## Results for crystals that contain zirconium: formation energy and mean nearest-neighbour distance

Below are calculated values for 15 crystals that contain zirconium. The table gives the formation energy and mean nearest-neighbour distance, computed with r2SCAN in VASP 6.6.1.

| crystal | structure | formation energy (eV/atom) | mean nearest-neighbour distance (Å) |
|---|---|---|---|
| ZrWSi4 | P2 | −0.36 | 2.5628 |
| Zr5Al2C3 | R-3m | −0.85 | 2.4428 |
| Zr2HfTiSi4 | Pmm2 | −0.51 | 2.6662 |
| Zr3NbC4 | Pm-3m | −0.98 | 2.3247 |
| BaSrZr2O6 | Pmma | −3.63 | 2.2079 |
| ZrV2MoSi4 | Pmm2 | −0.25 | 2.5566 |
| CaZrO3 | Cmcm | −3.61 | 2.1564 |
| Zr2HfSnO8 | C222 | −3.30 | 2.0610 |
| BaSrZrPbO6 | F-43m | −2.77 | 2.2622 |
| Zr3HfNb4N8 | P-6m2 | −1.62 | 2.2273 |
| ZrO2 | P2_1/c | −3.80 | 2.0891 |
| ZrSiSn2O6 | Amm2 | −2.42 | 1.8701 |
| ZrHfSi2O8 | Pm | −3.28 | 1.7327 |
| ZrHfV2Si4 | Pmm2 | −0.45 | 2.5310 |
| Zr2CN4 | P-3m1 | −1.35 | 1.7299 |

Crystals with a larger mean nearest-neighbour distance mostly have a higher formation energy as well. BaSrZr2O6 and Zr2CN4 go against this. BaSrZr2O6 has a larger mean nearest-neighbour distance (2.2079 Å against 1.7299 Å), yet its formation energy is lower (−3.63 eV/atom against −1.35 eV/atom). At the top of the range in formation energy is ZrV2MoSi4, with −0.25 eV/atom. At the bottom is ZrO2, with −3.80 eV/atom.